## Maximum zone-centre phonon frequency without LO shift, effective electron mass and mean nearest-neighbour distance across crystals of space group Pm

So what we're looking at is maximum zone-centre phonon frequency without LO shift, effective electron mass and mean nearest-neighbour distance for 17 crystals of space group Pm, all calculated with PBEsol in VASP.

| crystal | max. phonon at Γ, no LO shift (cm⁻¹) | electron mass (mₑ) | mean nearest-neighbour distance (Å) |
|---|---|---|---|
| Mg2ZnCdTe4 | 274.17 | 0.11 | 2.7117 |
| MgZn2CdTe4 | 266.30 | 0.10 | 2.6718 |
| Mg4ZnCdAs4 | 295.69 | 0.05 | 2.6307 |
| ZnCd3Se4 | 207.42 | 0.06 | 2.5409 |
| Al4Sb2AsP | 403.57 | 0.34 | 2.4740 |
| AlGa2In3P6 | 429.67 | 0.10 | 2.4023 |
| Al3GaAs2P2 | 419.53 | 0.20 | 2.3899 |
| Zn3CdSeS3 | 329.57 | 0.14 | 2.3563 |
| Al4SeS3 | 481.58 | 0.94 | 2.3188 |
| NbZn2BiN4 | 867.28 | 0.61 | 2.0026 |
| MgZnO2 | 594.79 | 0.26 | 1.9701 |
| AlGaIn2N4 | 694.12 | 0.10 | 1.9647 |
| HfZnAl2N4 | 760.32 | 0.32 | 1.9200 |
| Al2B2PN3 | 925.69 | 0.45 | 1.6882 |
| B4PN3 | 1077.47 | 0.42 | 1.6232 |
| KNaH2O2 | 3693.23 | 0.48 | 1.4608 |
| CsLiH2O2 | 3753.97 | 0.51 | 1.4481 |

For maximum zone-centre phonon frequency without LO shift, the two ends are CsLiH2O2 at 3753.97 cm⁻¹ and ZnCd3Se4 at 207.42 cm⁻¹. If you sort by mean nearest-neighbour distance, the maximum zone-centre phonon frequency without LO shift mostly goes down, so a larger mean nearest-neighbour distance tends to come with a lower maximum zone-centre phonon frequency without LO shift. Against the trend, Mg2ZnCdTe4 has a larger mean nearest-neighbour distance than ZnCd3Se4, 2.7117 Å against 2.5409 Å, and a maximum zone-centre phonon frequency without LO shift that is higher, 274.17 cm⁻¹ against 207.42 cm⁻¹. For the maximum zone-centre phonon frequency without LO shift, the 3 crystals that contain oxygen give a mean of 2680.66 cm⁻¹, and all the others a mean of 530.88 cm⁻¹.